Calculations with PBE in VASP 6.6.1 were carried out for 10 crystals of space group Pm-3m, and the resulting volume per atom and density are tabulated below. The mean atomic mass is not a result of the calculations but follows directly from the chemical formula.

```
crystal   volume per atom (Å³)  density (g/cm³)  mean atomic mass (u)
Hg2Se3                   29.94            7.078                   128
Pb4O                     42.81            6.554                   169
Rb3LuTe4                 40.70            4.803                   118
Ba2C3                    23.23            4.442                    62
Na4WGe3                  24.92            4.112                    62
Ca3CrSe4                 27.21            3.724                    61
RbLi3Rh                  21.18            3.280                    42
Li3BrO                   12.62            3.072                    23
B7Se                     12.69            2.529                    19
Al4Cl                    26.22            1.816                    29
```

The density ranges from 1.816 g/cm³ for Al4Cl to 7.078 g/cm³ for Hg2Se3. On the whole, a higher mean atomic mass is accompanied by a higher density, though some exceptions occur. An exception to this is found in Pb4O and Hg2Se3. The mean atomic mass of Pb4O is higher (169 u against 128 u), yet its density is lower, at 6.554 g/cm³ compared with 7.078 g/cm³. The atoms of Pb4O are heavier than those of Hg2Se3, yet Pb4O has the lower density. The reason is that they take up more room (42.81 Å³ against 29.94 Å³), and density is the mean atomic mass divided by the volume per atom.